### The elastic constant C44 and elastic constant C13 of selected crystals of three elements, as calculated

What follows is a table of elastic constant C44 and elastic constant C13 for 11 crystals of three elements, computed with MACE 0.3.16 at the MACE-MPA-0 level. No calculation is needed for the mean atomic mass, which is obtained from the composition given by the formula.

| crystal | structure | mean atomic mass (u) | C44 (GPa) | C13 (GPa) |
|---|---|---|---|---|
| TiRuO4 | P-42_1m | 35.49 | 76.7 | 169.27 |
| InAlN2 | P4/mmm | 42.45 | 157.0 | 159.11 |
| CuPdIr4 | P4/mmm | 156.47 | 83.6 | 144.44 |
| Co3Ag2Ru | P3m1 | 82.27 | 37.2 | 85.11 |
| Fe2SiGe | P-6m2 | 53.10 | 82.3 | 76.04 |
| Ga2SbP | P-4m2 | 73.05 | 46.3 | 48.16 |
| Zn2TeSe | R-3m | 84.33 | 29.1 | 40.38 |
| Ga4InAs5 | R3m | 76.83 | 23.5 | 31.10 |
| MgZnTe2 | R3m | 86.22 | 13.3 | 24.92 |
| Ga2InSb3 | R3 | 103.26 | 21.1 | 23.93 |
| YInS2 | R3m | 66.96 | 9.9 | 12.76 |

- Looking at the elastic constant C13 and the elastic constant C44 side by side, the two tend to increase together: a higher elastic constant C13 mostly comes with a higher elastic constant C44.
- An example that runs the other way is TiRuO4, whose elastic constant C13 of 169.27 GPa is higher than the 144.44 GPa of CuPdIr4, while its elastic constant C44, 76.7 GPa, is lower than the 83.6 GPa found for CuPdIr4.
- The elastic constant C44 is highest for InAlN2, with 157.0 GPa, and lowest for YInS2, with 9.9 GPa.